The table lists the formation energy, effective electron mass, mean nearest-neighbour distance and density of 6 crystals that contain sulfur, calculated with rVV10 in VASP.

| crystal | structure | formation energy (eV/atom) | electron mass (mₑ) | mean nearest-neighbour distance (Å) | density (g/cm³) |
|---|---|---|---|---|---|
| Th2Se3S3 | Pm | -1.4973 | 0.5 | 2.60 | 5.9 |
| GeBi2Sb2S7 | P3m1 | -0.4103 | 0.2 | 2.77 | 5.3 |
| ThS3 | P2_1/m | -1.6851 | 0.7 | 2.50 | 5.2 |
| GeSnSeS | Pmc2_1 | -0.4180 | 0.3 | 2.60 | 4.9 |
| SnS | Pnma | -0.6135 | 0.2 | 2.68 | 4.8 |
| PdSiS3 | C2/m | -0.6156 | 0.5 | 2.21 | 3.6 |

Of all the entries, GeBi2Sb2S7 has the highest formation energy, at -0.4103 eV/atom. The lowest is that of ThS3, at -1.6851 eV/atom. The formation energy tends to fall as the effective electron mass rises. The tendency does not hold for GeSnSeS and SnS. Although GeSnSeS has the larger effective electron mass of the two (0.3 mₑ, 0.2 mₑ), its formation energy of -0.4180 eV/atom is higher than the -0.6135 eV/atom of SnS.